## Computed shear modulus, mean nearest-neighbour distance and maximum zone-centre phonon frequency without LO shift of crystals that contain boron

Listed here are 7 crystals that contain boron with their shear modulus, mean nearest-neighbour distance and maximum zone-centre phonon frequency without LO shift. These are calculated values, obtained with MACE-MPA-0 in MACE, not measurements.

```
crystal     structure  shear modulus (GPa)  mean nearest-neighbour distance (Å)  max. phonon at Γ, no LO shift (cm⁻¹)
Fe3Ni2IrB6       Amm2                  107                               1.9667                                723.16
MoB2         I4_1/amd                  141                               1.9649                                768.84
ScB3O6             C2                   24                               1.4475                               1412.57
Al2GaB3P6        P3m1                   41                               2.1043                                559.91
ScNbIr6B        F-43m                  136                               2.2471                                651.38
Al4B4As3P5       P3m1                   40                               2.1695                                603.10
Mg2FeB6          C2/m                  119                               1.9320                                866.24
```

The highest maximum zone-centre phonon frequency without LO shift in the table belongs to ScB3O6 (1412.57 cm⁻¹). The lowest maximum zone-centre phonon frequency without LO shift belongs to Al2GaB3P6 (559.91 cm⁻¹). As a rule, crystals with a higher maximum zone-centre phonon frequency without LO shift have a smaller mean nearest-neighbour distance, though the tendency is not strict. ScNbIr6B and Al2GaB3P6 show an exception. The maximum zone-centre phonon frequency without LO shift is higher for ScNbIr6B (651.38 cm⁻¹, against 559.91 cm⁻¹ for Al2GaB3P6), yet the mean nearest-neighbour distance of ScNbIr6B is larger: 2.2471 Å against 2.1043 Å.